# Change in volume per atom and distance to the site's neighbours of point defects in crystals that contain aluminium

The following table contains calculated values: the change in volume per atom and distance to the site's neighbours of 7 point defects in crystals that contain aluminium, obtained with SevenNet-0 in SevenNet.

| crystal | crystal structure | defect | change in volume (%) | mean distance to neighbours (Å) |
|---|---|---|---|---|
| YAl2GaN4 | P-42m | Zn-doped, cell of 32 atoms | 0.771 | 2.129 |
| AlCuSe2 | I-42d | 10% Ag | 1.374 | 2.624 |
| AlInCu2O4 | C2/m | 12.5% Pd | 0.570 | 1.981 |
| AlInP2 | R3m | 3.12% Te | 0.920 | 2.691 |
| LaAlO3 | I4/mcm | 25% Ba | 2.156 | 2.769 |
| YAlO3 | R32 | 2.38% N | 0.406 | 2.063 |
| Al6GaN7 | R3m | 16.7% Si | 0.721 | 1.874 |

- The distance to the site's neighbours ranges from 1.874 Å for Al6GaN7 with 16.7% Si to 2.769 Å for LaAlO3 with 25% Ba.
- A tendency can be seen in the table: a larger distance to the site's neighbours mostly comes with a larger change in volume per atom.
- Compare YAlO3 with 2.38% N with Al6GaN7 with 16.7% Si. The distance to the site's neighbours is larger for YAlO3 with 2.38% N (2.063 Å, against 1.874 Å), while the change in volume per atom of YAlO3 with 2.38% N is smaller (0.406 %, against 0.721 %).